# Calculated maximum zone-centre phonon frequency without LO shift, formation energy, Young's modulus and elastic constant C11 of crystals of the NiAs type

The table covers 14 crystals of the NiAs type. Its columns give the maximum zone-centre phonon frequency without LO shift, formation energy, Young's modulus and elastic constant C11, as calculated with MACE-MPA-0 in MACE.

| crystal | max. phonon at Γ, no LO shift (cm⁻¹) | formation energy (eV/atom) | Young's modulus (GPa) | C11 (GPa) |
|---|---|---|---|---|
| PdSb | 187 | −0.4483 | 76.46 | 134.08 |
| PtSb | 156 | −0.4379 | 85.45 | 159.85 |
| PtBi | 139 | −0.3018 | 74.74 | 127.29 |
| NiSb | 245 | −0.2784 | 146.13 | 185.60 |
| NiS | 264 | −0.2711 | 79.83 | 168.60 |
| NiTe | 195 | −0.2040 | 94.08 | 145.69 |
| AuSn | 143 | −0.1816 | 42.04 | 90.94 |
| AlCu | 267 | −0.0432 | 138.80 | 175.19 |
| SmY | 112 | −0.0082 | 62.79 | 75.02 |
| SmGd | 76 | −0.0065 | 59.79 | 73.82 |
| FePd | 226 | 0.0178 | 166.83 | 252.97 |
| NiPd | 251 | 0.0834 | 186.99 | 262.21 |
| CoCu | 248 | 0.1408 | 186.75 | 306.98 |
| CoRu | 214 | 0.1779 | 327.31 | 449.96 |

The elastic constant C11 and the maximum zone-centre phonon frequency without LO shift tend to rise together. A higher elastic constant C11 usually goes with a higher maximum zone-centre phonon frequency without LO shift. CoRu goes against this tendency when set beside NiS. Its elastic constant C11 is higher (449.96 GPa against 168.60 GPa). Its maximum zone-centre phonon frequency without LO shift is lower (214 cm⁻¹ against 264 cm⁻¹). An additional exception involves CoCu and AlCu. CoCu has a higher elastic constant C11, with 306.98 GPa against 175.19 GPa for AlCu. Its maximum zone-centre phonon frequency without LO shift of 248 cm⁻¹ is nevertheless lower than the 267 cm⁻¹ of AlCu. The lowest maximum zone-centre phonon frequency without LO shift is found for SmGd, with 76 cm⁻¹. The highest is found for AlCu, with 267 cm⁻¹.